This table covers 8 crystals of four elements. It shows density, elastic constant C13 and bulk modulus. These were computed with MACE-MPA-0, using MACE 0.3.16.

```
crystal      structure  density (g/cm³)  C13 (GPa)  bulk modulus (GPa)
Mn6Fe3Si2Ge      P-3m1            7.560      41.89                 123
Ba2VSbO6        P4/mmm            6.423      88.93                 129
Ca2ZrHfO6       P4/mmm            5.247      78.98                 166
Cd4Te2SeS         P3m1            5.222      24.64                  38
YNbBe2Si2        P-3m1            4.751      68.89                 125
Cs2Rb2Br2O      I4/mmm            3.501       6.27                  13
Rb2Ca2SbAs        P4mm            3.314      16.34                  22
LiY3Se2S3        P-62m            2.720      24.19                  38
```

The highest elastic constant C13 in the table belongs to Ba2VSbO6. The lowest belongs to Cs2Rb2Br2O. There is a tendency here. A higher bulk modulus mostly means a higher elastic constant C13. Ca2ZrHfO6 and Ba2VSbO6 are one exception. The bulk modulus of Ca2ZrHfO6 is higher (166 GPa against 129 GPa). But its elastic constant C13 is lower (78.98 GPa against 88.93 GPa).